This table collects calculated formation energy and band gap for 6 crystals of space group C2/m. The calculations used PBE+D3(BJ) and were carried out in VASP 6.6.1.

\begin{tabular}{lrr}
\hline
crystal & formation energy (eV/atom) & band gap (eV) \\
\hline
ZrHfSi2O8 & -2.962 & 2.70 \\
NbPtSe4 & -0.445 & 0.00 \\
GeSn2Se6 & -0.280 & 0.00 \\
Hf2SnS6 & -1.271 & 0.69 \\
HfTiSe4 & -1.210 & 0.00 \\
W2Se3S & -0.650 & 0.82 \\
\hline
\end{tabular}

As a rule, the band gap falls as the formation energy rises, although individual crystals deviate. W2Se3S is an exception to this: its formation energy is higher than that of Hf2SnS6 (−0.650 eV/atom against −1.271 eV/atom), yet its band gap is larger (0.82 eV against 0.69 eV).